For 12 crystals of three elements, the minimum direct gap, effective hole mass and effective electron mass given below were obtained from PBE calculations performed with Elk 10.4.9. All structures used here were relaxed beforehand with PBEsol. Unlike the other columns, the mean atomic mass is determined by the formula alone and is not a result of the calculations.

| crystal | structure | mean atomic mass (u) | minimum direct gap (eV) | hole mass (mₑ) | electron mass (mₑ) |
|---|---|---|---|---|---|
| NaScO2 | R-3m | 24.99 | 4.78 | 0.998 | 1.14 |
| Li2ZrN2 | P-3m1 | 26.62 | 2.41 | 0.502 | 0.72 |
| LuAlP2 | P3m1 | 65.97 | 1.80 | 1.539 | 0.50 |
| Ca3PCl3 | Pm-3m | 36.79 | 1.74 | 0.428 | 0.44 |
| ZnSiN2 | R-3m | 30.37 | 2.87 | 0.676 | 0.43 |
| Ga2CS | R3m | 45.88 | 1.13 | 0.285 | 0.32 |
| YAlN2 | R-3m | 35.98 | 2.09 | 0.454 | 0.32 |
| Al4AsP3 | P-43m | 34.47 | 1.28 | 0.319 | 0.30 |
| KNaI2 | R-3m | 78.97 | 3.84 | 0.923 | 0.30 |
| LaAlP2 | P3m1 | 56.96 | 0.96 | 0.496 | 0.19 |
| MgZnSe2 | P3m1 | 61.91 | 1.70 | 0.354 | 0.14 |
| LiAgS | half-Heusler | 48.96 | 0.56 | 0.296 | 0.12 |

The largest effective hole mass in the table is that of LuAlP2, at 1.539 mₑ, whereas Ga2CS, at 0.285 mₑ, has the smallest. Crystals with a larger effective hole mass tend to have a larger minimum direct gap as well.

An exception is LuAlP2: its effective hole mass (1.539 mₑ) is larger than that of ZnSiN2 (0.676 mₑ), yet its minimum direct gap (1.80 eV) is smaller than that of ZnSiN2 (2.87 eV). A further exception is found for LaAlP2 and MgZnSe2. Although LaAlP2 has the larger effective hole mass (0.496 mₑ against 0.354 mₑ), its minimum direct gap is smaller than that of MgZnSe2 (0.96 eV against 1.70 eV).